This table gives computed mean nearest-neighbour distance, band gap and density for 8 crystals of space group C2/m that contain sulfur. The calculations used PBEsol as implemented in Quantum ESPRESSO 7.5.

| crystal | mean nearest-neighbour distance (Å) | band gap (eV) | density (g/cm³) |
|---|---|---|---|
| Pb4TeSe2S | 3.028 | 0.3 | 8.270 |
| Pb4TeSeS2 | 3.004 | 0.3 | 8.107 |
| Tl2BiSbS4 | 2.858 | 0.0 | 7.068 |
| In2BiSbS4 | 2.840 | 0.0 | 5.897 |
| NaIn2AgS4 | 2.651 | 0.8 | 5.038 |
| Na6LiAgS4 | 2.545 | 2.3 | 2.311 |
| BiS2 | 2.462 | 0.9 | 6.524 |
| Cr3S4 | 2.327 | 0.0 | 4.550 |

We observe a positive trend between the mean nearest-neighbour distance and the density. Exceptions may occur. NaIn2AgS4 and BiS2 run against this trend. NaIn2AgS4 has the larger mean nearest-neighbour distance (2.651 Å against 2.462 Å). Yet its density is lower (5.038 g/cm³ against 6.524 g/cm³). Pb4TeSe2S has the largest mean nearest-neighbour distance in the table, at 3.028 Å. Cr3S4 has the smallest, at 2.327 Å. PBEsol usually gives band gaps that are smaller than measured.